Table of volume per atom and minimum direct gap for crystals of space group I-42m

The table below lists the volume per atom and minimum direct gap of 10 crystals of space group I-42m, which we calculate with PBE in CP2K.

```
crystal	volume per atom (Å³)	minimum direct gap (eV)
Rb3SbSe4	49.3	1.4
TiCdCu2Te4	30.0	0.4
CdCu2SiTe4	29.4	0.3
Zr3HfSe8	24.5	0.7
TiCu2HgS4	20.8	0.4
ZrHf2TiS8	20.4	0.7
La2MoO6	17.0	3.7
SrZr2PbO6	14.5	3.4
BaHf2PbO6	14.5	3.4
HfSn3O8	12.0	1.5
```

For minimum direct gap, the values run between 0.3 eV for CdCu2SiTe4 and 3.7 eV for La2MoO6. In most cases, a larger minimum direct gap goes together with a smaller volume per atom. The tendency does not hold for Rb3SbSe4 and TiCu2HgS4. With 1.4 eV against 0.4 eV, Rb3SbSe4 has the larger minimum direct gap, yet its volume per atom (49.3 Å³) is larger than that of TiCu2HgS4 (20.8 Å³). A mean minimum direct gap of 3.0 eV holds for the 4 crystals that contain oxygen, against 0.7 eV for the remaining ones. PBE usually gives volumes slightly larger than measured, and so densities slightly too low.